Calculated maximum atomic spin moments for crystals of space group P2/m

For 7 crystals of space group P2/m, I calculated maximum atomic spin moments with rev-vdW-DF2 in VASP, and the table collects them. For the structures themselves, a prior relaxation with PBEsol was used. Mean atomic masses are taken from the formulas rather than calculated.

| crystal | mean atomic mass (u) | max. spin moment of an atom (μB) |
|---|---|---|
| Co8PdRu | 68 | 1.693 |
| Co3Ni2Cu3 | 61 | 1.619 |
| Co3Ni5 | 59 | 1.635 |
| Cr3MoAs4 | 69 | 2.546 |
| Co2Cu | 60 | 1.603 |
| Cr3RuAs4 | 70 | 2.602 |
| VPtTe4 | 126 | 1.541 |

No clear trend links mean atomic mass to maximum atomic spin moment in this set.